# Table: volume per atom and maximum atomic spin moment of crystals of space group C2/m

For 10 crystals of space group C2/m, the volume per atom and maximum atomic spin moment were calculated with PBE+U using VASP. The results are tabulated below. The mean atomic mass was added from the formula and did not come from the calculations.

\begin{tabular}{lrrr}
\hline
crystal & volume per atom (Å³) & mean atomic mass (u) & max. spin moment of an atom (μB) \\
\hline
Na4FeNi3O8 & 10.5 & 28.2 & 4.0 \\
Na3Ni2SbO6 & 11.2 & 33.7 & 1.8 \\
Li2TaFe3O8 & 11.2 & 35.0 & 4.3 \\
V4Pd2O9F2 & 12.1 & 35.2 & 1.4 \\
LiHf2CoF11 & 13.7 & 42.1 & 2.8 \\
V2Cu2TeO6 & 14.2 & 41.1 & 1.9 \\
RbKCoF5 & 16.5 & 34.8 & 3.2 \\
RbKCoF4 & 16.9 & 37.1 & 2.8 \\
Rb2ZrFe3F12 & 18.0 & 36.5 & 3.8 \\
Cs2K2Mn3O6 & 22.2 & 46.5 & 3.7 \\
\hline
\end{tabular}

The maximum atomic spin moment was largest for Li2TaFe3O8 (4.3 μB) and smallest for V4Pd2O9F2 (1.4 μB). No clear relation between the mean atomic mass and the maximum atomic spin moment was seen in this table.